For 17 crystals that contain gallium, mean nearest-neighbour distance and formation energy were computed at the MACE-MPA-0 level using MACE 0.3.16 and are summarized in the table.

```
crystal       structure  mean nearest-neighbour distance (Å)  formation energy (eV/atom)
GaIn2TlTe6        P-6m2                               2.8965                     -0.0537
CrGa4             Im-3m                               2.4607                     -0.0910
MnGa          CsCl type                               2.6181                     -0.1243
AlGaIn3Sb5           Cm                               2.7386                     -0.1346
AlGa3In2Sb6        P31m                               2.7067                     -0.1479
Al2GaSb3             Cc                               2.6839                     -0.1695
Al2GaSbAs2N2       P3m1                               2.1214                     -0.1752
Ga2CO              R-3m                               2.1572                     -0.1767
GaInAsP              Cm                               2.4903                     -0.2807
Ga3AuAs2Se2       P-4m2                               2.5057                     -0.3347
Al2GaAs3             Cm                               2.4765                     -0.4430
ZrGa2              Cmcm                               2.7622                     -0.5164
Na2GaInS4           I-4                               2.4520                     -0.9256
Sc3AlGaInN6          Cm                               2.1664                     -1.0907
GaAl3N4              Pm                               1.9097                     -1.2270
Al3Ga5O12            P1                               1.9193                     -2.3649
MgZnAl3GaO8         R3m                               1.9466                     -2.7385
```

Crystals with a higher formation energy tend to have a larger mean nearest-neighbour distance. For CrGa4 and ZrGa2 the trend does not hold: CrGa4 has the higher formation energy (-0.0910 eV/atom, -0.5164 eV/atom for ZrGa2), and its mean nearest-neighbour distance of 2.4607 Å is smaller than the 2.7622 Å of ZrGa2. The mean nearest-neighbour distance of GaIn2TlTe6, 2.8965 Å, is the maximum of the set. The minimum, 1.9097 Å, belongs to GaAl3N4.